### Table of maximum gap near the Fermi level and maximum atomic spin moment for point defects in crystals that contain oxygen

This entry covers 8 point defects in crystals that contain oxygen. Their maximum gap near the Fermi level and maximum atomic spin moment come from r2SCAN calculations run in GPAW.

```
crystal    crystal structure                                     defect  max. gap near the Fermi level (eV)  max. spin moment of an atom (μB)
SrHfFe2O6                 R3               Sr vacancy, cell of 39 atoms                                0.92                              3.96
Ba2CoO4                 Pnma           O interstitial, cell of 29 atoms                                0.85                              3.08
LuYTa2O8                  C2                  W-doped, cell of 24 atoms                                2.93                              0.71
HfWO5                     Cc                 Ta-doped, cell of 28 atoms                                2.21                              0.42
K2WO4                   C2/m                 Ta-doped, cell of 28 atoms                                4.41                              0.40
NaLaW2O8                 I-4  W vacancy (site 1 of 2), cell of 23 atoms                                1.28                              0.33
Ta3NbN4O4                 Cm                                      25% C                                0.90                              0.21
SiGe3O8                   P2                 In-doped, cell of 24 atoms                                2.85                              0.18
```

Looking at the maximum gap near the Fermi level, the O interstitial in Ba2CoO4 is at the low end of the table with 0.85 eV and Ta-doped K2WO4 at the high end with 4.41 eV. Sorting the crystals by maximum atomic spin moment does not bring any clear order into the maximum gap near the Fermi level.